We calculate the density and volume per atom of 8 crystals that contain indium with LDA, using SIESTA, and collect the results in the table below. Only the mean atomic mass derives from the formula itself, not from the calculations.

\begin{tabular}{lrrr}
\hline
crystal & density (g/cm³) & volume per atom (Å³) & mean atomic mass (u) \\
\hline
HfInN2 (P4/mmm) & 11.1 & 12.05 & 80 \\
InBi2BrO4 (P4/mmm) & 8.6 & 16.38 & 85 \\
In2Te3 (P-3m1) & 6.8 & 29.71 & 122 \\
In6Sb2As3P (Cm) & 6.8 & 24.03 & 99 \\
InAlN2 (I-42d) & 5.7 & 12.47 & 42 \\
In4SbAsP2 (I-42m) & 5.4 & 27.84 & 90 \\
AlIn3As4 (P-43m) & 5.3 & 26.23 & 84 \\
ScIn2Sb2As (P-6m2) & 5.1 & 32.27 & 99 \\
\hline
\end{tabular}

Of all crystals listed, ScIn2Sb2As shows the largest volume per atom, at 32.27 Å³, while HfInN2 shows the smallest, at 12.05 Å³. The data show a broad trend in which the mean atomic mass is higher where the volume per atom is larger. The tendency does not hold for In4SbAsP2 and In6Sb2As3P. With a volume per atom of 27.84 Å³, In4SbAsP2 exceeds In6Sb2As3P (24.03 Å³) in this respect, but its mean atomic mass of 90 u is lower than that of In6Sb2As3P, which is 99 u. For the 4 crystals that contain arsenic, we find a mean volume per atom of 27.59 Å³. The remaining crystals average 17.65 Å³.